Computed values of Young's modulus, Debye temperature and Poisson's ratio for crystals that contain ruthenium

The table below contains 11 crystals that contain ruthenium, together with their Young's modulus, Debye temperature and Poisson's ratio as calculated in the unnamed code with PBEsol.

```json
[
  {"crystal": "Ti2RuSi2", "structure": "P4/mbm", "Young's modulus (GPa)": 270, "elastic Debye temperature (K)": 582, "Poisson's ratio": 0.2580},
  {"crystal": "RhRu3", "structure": "Cu3Au type", "Young's modulus (GPa)": 541, "elastic Debye temperature (K)": 580, "Poisson's ratio": 0.2289},
  {"crystal": "Rh3Ru", "structure": "Cu3Au type", "Young's modulus (GPa)": 473, "elastic Debye temperature (K)": 538, "Poisson's ratio": 0.2449},
  {"crystal": "NbVRuC", "structure": "P-6m2", "Young's modulus (GPa)": 215, "elastic Debye temperature (K)": 439, "Poisson's ratio": 0.3634},
  {"crystal": "FeCoRuGe", "structure": "P3m1", "Young's modulus (GPa)": 224, "elastic Debye temperature (K)": 425, "Poisson's ratio": 0.3327},
  {"crystal": "Ru8SiGe7", "structure": "R3", "Young's modulus (GPa)": 238, "elastic Debye temperature (K)": 417, "Poisson's ratio": 0.3020},
  {"crystal": "Ba2LiRuO6", "structure": "Fm-3m", "Young's modulus (GPa)": 128, "elastic Debye temperature (K)": 401, "Poisson's ratio": 0.2807},
  {"crystal": "ThRu2Si2", "structure": "I4/mmm", "Young's modulus (GPa)": 237, "elastic Debye temperature (K)": 401, "Poisson's ratio": 0.2806},
  {"crystal": "Ga2Ru", "structure": "P4/mmm", "Young's modulus (GPa)": 187, "elastic Debye temperature (K)": 392, "Poisson's ratio": 0.2867},
  {"crystal": "In2Ru", "structure": "P4/mmm", "Young's modulus (GPa)": 157, "elastic Debye temperature (K)": 318, "Poisson's ratio": 0.2786},
  {"crystal": "InRuPb", "structure": "Imma", "Young's modulus (GPa)": 100, "elastic Debye temperature (K)": 224, "Poisson's ratio": 0.3339}
]
```

Of all crystals listed, Ti2RuSi2 has the highest Debye temperature (582 K), while InRuPb has the lowest (224 K). As a general tendency, the Debye temperature is higher where the Young's modulus is higher. An exception is found in Ru8SiGe7 and NbVRuC: although the Young's modulus of Ru8SiGe7 is higher (238 GPa against 215 GPa), its Debye temperature is lower than that of NbVRuC (417 K against 439 K).